# Work function and density of states near the Fermi level for a set of films with (001) faces

Calculated values of work function and density of states near the Fermi level are reported here for 7 films with (001) faces. All calculations used AM05 as implemented in SIESTA. All structures were first relaxed with PBEsol and then used as input.

```
crystal,crystal structure,film,work function (eV),DOS within 0.2 eV of the Fermi level (states/eV per atom)
Fe(001),bcc,9.8 Å,3.592,1.2
NiSi(001),Pnma,5.5 Å,4.141,0.6
Zr4SeN4O(001),–,"8 Å, Se at the surface",4.430,0.1
Rh3Te4(001),C2/m,17.8 Å,4.588,0.7
CoNiSi2(001),P2_1,13.3 Å,4.646,0.5
CdSe(001),rock salt,8.5 Å,4.882,0.2
CoPt(001),Pmma,4.6 Å,5.385,1.2
```

In this table, density of states near the Fermi level and work function appear unrelated.